The table below lists the change in volume per atom, gap between filled and empty levels and distance to the site's neighbours of 8 bismuth-doped crystals that contain arsenic, all calculated with PBEsol in VASP 6.6.1.

| crystal | crystal structure | defect | change in volume (%) | gap between filled and empty levels (eV) | mean distance to neighbours (Å) |
|---|---|---|---|---|---|
| KSnAs | P6_3mc | Bi-doped, cell of 24 atoms | 1.7 | 0.0 | 2.7917 |
| In2CdSnAs4 | I-42m | Bi-doped, cell of 32 atoms | 1.2 | 0.0 | 2.7707 |
| As3P | R-3m | Bi-doped, cell of 32 atoms | 2.9 | 0.0 | 2.7530 |
| ZnSiAs2 | I-42d | Bi-doped, cell of 32 atoms | 3.1 | 0.0 | 2.7400 |
| Al3Ga4As7 | R3m | Bi-doped, cell of 42 atoms | 1.6 | 0.4 | 2.6491 |
| Ga4As3P | R3m | Bi-doped, cell of 32 atoms | 2.2 | 0.2 | 2.6089 |
| AlB2Sb2As | P3m1 | Bi-doped, cell of 24 atoms | 1.0 | 0.5 | 2.3697 |
| BAs | zinc blende | Bi-doped, cell of 54 atoms | 1.6 | 1.0 | 2.2490 |

Crystals with a larger distance to the site's neighbours tend, on the whole, to have a smaller gap between filled and empty levels. This does not hold for every pair. Although the distance to the site's neighbours of Bi-doped Al3Ga4As7 (2.6491 Å) is larger than that of Bi-doped Ga4As3P (2.6089 Å), the gap between filled and empty levels of Bi-doped Al3Ga4As7 is larger: 0.4 eV against 0.2 eV.